We calculated the minimum direct gaps of 7 crystals that contain magnesium with G0W0@PBEsol, using VASP. The values are collected below. Structure relaxation was done earlier, with PBEsol. The mean atomic mass is not a calculated result. It follows from the formula.

```
crystal            structure  minimum direct gap (eV)  mean atomic mass (u)
CaMg2Bi2               P-3m1                    1.030                101.33
MgZnSe2                 R-3m                    1.537                 61.91
MgTe               NiAs type                    2.911                 75.95
BaSrMgTeO6             F-43m                    4.513                 47.28
MgS                 wurtzite                    5.059                 28.18
SrMgF4                  R-3m                    9.936                 31.32
RbMgF3      cubic perovskite                   11.401                 33.35
```

Crystals with a larger minimum direct gap mostly have a lower mean atomic mass. Compare RbMgF3 and MgS: the minimum direct gap of RbMgF3 is larger (11.401 eV against 5.059 eV), while its mean atomic mass of 33.35 u is higher than the 28.18 u of MgS. RbMgF3 has the largest minimum direct gap, at 11.401 eV. CaMg2Bi2 has the smallest, at 1.030 eV.